What this table holds is the maximum shift of a host atom and density of states near the Fermi level of 14 titanium vacancies. None of it is measured: every value comes from PBEsol calculations run in Quantum ESPRESSO.

```
crystal   crystal structure                                                                               defect  max. shift of a host atom (Å)  DOS within 0.4 eV of the Fermi level (states/eV per atom)
HfTiB4               P6/mmm                                                         Ti vacancy, cell of 23 atoms                          0.015                                                       0.17
ZrTiSi4                Amm2                                                         Ti vacancy, cell of 29 atoms                          0.155                                                       0.25
Zr3TiC4               Pm-3m                                                         Ti vacancy, cell of 31 atoms                          0.181                                                       0.29
Ti2CO                  R-3m                                                         Ti vacancy, cell of 27 atoms                          0.124                                                       0.34
ZrTi5N6               P-3m1                                           Ti vacancy (site 1 of 3), cell of 47 atoms                          0.088                                                       0.36
TiWBSe                P-6m2                                                         Ti vacancy, cell of 31 atoms                          0.108                                                       0.36
Ti4NbN5                C2/m                                           Ti vacancy (site 1 of 2), cell of 29 atoms                          0.125                                                       0.37
TiMoN                  P3m1                                                         Ti vacancy, cell of 26 atoms                          0.051                                                       0.52
Ti3NbSi4               Pmmm  Ti vacancy (site 3 of 3), −1.2% biaxial strain in the (001) plane, cell of 31 atoms                          0.148                                                       0.60
Ti2N               P4_2/mnm                                                         Ti vacancy, cell of 23 atoms                          0.101                                                       0.61
Ti3Al5                 Pmmm                                Ti vacancy (next to 10 Al and 2 Ti), cell of 31 atoms                          0.106                                                       0.62
TiSi                   Cmmm                Ti vacancy, +0.8% biaxial strain in the (010) plane, cell of 31 atoms                          0.155                                                       0.64
Ti3Au                 Pm-3n                                                         Ti vacancy, cell of 31 atoms                          0.256                                                       1.16
Ti                   P6/mmm                                          Ti vacancy (14-fold site), cell of 35 atoms                          0.011                                                       1.22
```

Of all the crystals here, the maximum shift of a host atom is largest for the Ti vacancy in Ti3Au (0.256 Å) and smallest for the Ti vacancy in Ti (0.011 Å). Knowing the density of states near the Fermi level of a crystal here doesn't tell you much about its maximum shift of a host atom, since the two aren't related in any obvious way.